# Elastic constant C11, elastic constant C44 and volume per atom for crystals of space group Pm-3m

Covered here: 16 crystals of space group Pm-3m, each with its elastic constant C11, elastic constant C44 and volume per atom as calculated by PBEsol in the unnamed code.

| crystal | C11 (GPa) | C44 (GPa) | volume per atom (Å³) |
|---|---|---|---|
| Ba3ZnO | 49.50 | 16 | 31.0 |
| Ca3SnO | 118.57 | 54 | 21.8 |
| Mg3SnO | 133.21 | 53 | 16.4 |
| Y3MgO | 133.38 | 55 | 21.8 |
| CaSn3Se3S | 139.64 | 17 | 25.5 |
| CaSn3S4 | 149.10 | 19 | 23.4 |
| Y3AlO | 169.72 | 55 | 20.4 |
| Sc3ZnO | 225.73 | 79 | 16.0 |
| Ta3AlC | 255.44 | 13 | 15.4 |
| Ti3AlGe | 273.66 | 16 | 19.8 |
| Ca3NbO4 | 302.58 | 76 | 12.4 |
| Ca3TaO4 | 320.28 | 72 | 12.3 |
| NbSi3N4 | 364.90 | 55 | 9.8 |
| Zr4C3N | 525.15 | 168 | 12.5 |
| Zr3HfCN3 | 581.07 | 139 | 11.9 |
| Nb4C3N | 723.53 | 162 | 10.9 |

- Sorting by elastic constant C11 shows a tendency: the higher the elastic constant C11, the smaller the volume per atom, with some departures.
- For CaSn3S4 (elastic constant C11 149.10 GPa, volume per atom 23.4 Å³) and Mg3SnO (elastic constant C11 133.21 GPa, volume per atom 16.4 Å³), the tendency fails: the higher elastic constant C11 belongs to CaSn3S4, yet its volume per atom is larger.
- Crystals that contain nitrogen, 4 in all, reach a mean volume per atom of 11.3 Å³. The remaining ones come to 19.7 Å³.
- Values of volume per atom range from 9.8 Å³ for NbSi3N4 up to 31.0 Å³ for Ba3ZnO.